### Table of formation energy, volume per atom and density for crystals that contain sulfur

The table lists formation energy, volume per atom and density for 10 crystals that contain sulfur, calculated with PET-OMat-S in UPET 0.3.1. Mean atomic mass is not a calculated result. It follows from the formula.

```
crystal        structure  mean atomic mass (u)  formation energy (eV/atom)  volume per atom (Å³)  density (g/cm³)
Ba4Te3S            Pm-3m                 120.5                       -1.81                42.118             4.75
Sn3TeSeS              C2                  99.1                       -0.36                28.955             5.68
Sn2SeS              R-3m                  87.1                       -0.43                26.364             5.49
Cd12TeSe2S9         P31m                  80.1                       -0.61                27.526             4.83
Mn2TeS               R3m                  67.4                       -0.25                26.366             4.24
MgCu2S2           I4/mmm                  43.1                       -0.39                15.784             4.53
TiS          zinc blende                  40.0                       -0.97                20.244             3.28
Mg2SeS             F-43m                  39.9                       -1.33                24.985             2.65
Mg2SeS                Cm                  39.9                       -1.33                24.950             2.66
CaCr2S4           spinel                  38.9                       -1.02                20.981             3.08
```

Crystals with a higher mean atomic mass mostly have a larger volume per atom, with some exceptions. MgCu2S2 and Mg2SeS (F-43m) go against this: MgCu2S2 has the higher mean atomic mass (43.1 u against 39.9 u) but the smaller volume per atom (15.784 Å³ against 24.985 Å³).